The table below lists the surface energy, band gap, electron affinity and ionisation energy of 12 films that contain yttrium, all calculated with PBEsol in GPAW.

| crystal | crystal structure | film | surface energy (J/m²) | band gap (eV) | electron affinity (eV) | ionisation energy (eV) |
|---|---|---|---|---|---|---|
| YNbO4(010) | C2/c | 10.9 Å | 1.308 | 3.39 | 3.73 | 7.114 |
| YVPb2O6(010) | Amm2 | 12.4 Å | 0.624 | 1.97 | 4.18 | 6.155 |
| Y2TeO6(10-11) | R-3 | 9.8 Å | 0.766 | 2.88 | 3.13 | 6.008 |
| YWN3(001) | C2/c | 11.6 Å | 1.642 | 1.63 | 4.03 | 5.660 |
| YS2(010) | C2/m | 8.5 Å | 0.753 | 1.75 | 3.28 | 5.025 |
| YInTeSe(11-20) | R3m | 4.2 Å | 0.451 | 1.65 | 3.37 | 5.019 |
| CsYHgSe3(110) | Cmcm | 4.1 Å | 0.471 | 1.82 | 3.11 | 4.933 |
| NaLiY2Se4(010) | C2/m | 6.1 Å | 0.902 | 1.16 | 3.28 | 4.439 |
| Y2AlInN4(11-20) | P3m1 | 3.6 Å | 1.106 | 1.48 | 2.30 | 3.777 |
| Y2ScInN4(110) | P4mm | 4.7 Å | 1.010 | 0.88 | 2.52 | 3.400 |
| YN(001) | rock salt | 7.3 Å | 1.151 | 0.23 | 2.98 | 3.212 |
| YScAlN3(11-20) | P3m1 | 9.5 Å | 2.119 | 0.91 | 2.29 | 3.207 |

If the crystals are compared in pairs, the one with the larger band gap mostly has the higher ionisation energy too. The trend does not hold for CsYHgSe3(110) and YWN3(001). With 1.82 eV, CsYHgSe3(110) has the larger band gap (against 1.63 eV for YWN3(001)), but its ionisation energy is lower: 4.933 eV against 5.660 eV.